### Results for crystals that contain iron: volume per atom and net spin moment per atom outside the frozen 4f shells

Each of the 9 crystals that contain iron in the table has been treated with PBE in VASP 6.6.1, and the volume per atom and net spin moment per atom outside the frozen 4f shells given there are the results of these calculations.

| crystal | volume per atom (Å³) | net moment per atom, without frozen 4f (μB) |
|---|---|---|
| Tb2FeGe3 (Pnma) | 19.6 | 0.0 |
| DyV2Fe10 (Immm) | 12.9 | 1.3 |
| TbFe6Ge2Sn4 (P6/mmm) | 16.4 | 1.0 |
| Er3Fe2Ge3 (Cmcm) | 18.9 | 0.0 |
| Tb2ErFeP2 (Pnma) | 20.1 | 0.0 |
| Tb2Mg4Al5Fe3 (Ama2) | 18.4 | 0.0 |
| Ho7Mg3Fe2 (Cm) | 25.1 | 0.0 |
| HoAl7Fe5 (Imm2) | 14.4 | 0.6 |
| SrTb2Fe6As6 (Immm) | 16.4 | 0.0 |

The table shows a general tendency for the volume per atom to decrease with increasing net spin moment per atom outside the frozen 4f shells, even if individual crystals depart from it. A comparison of TbFe6Ge2Sn4 with HoAl7Fe5 runs the other way. With 1.0 μB against 0.6 μB, the net spin moment per atom outside the frozen 4f shells of TbFe6Ge2Sn4 is larger, while its volume per atom, 16.4 Å³ against 14.4 Å³, is larger.

Calculated with PBE, volumes are usually slightly above the measured values and densities slightly below them.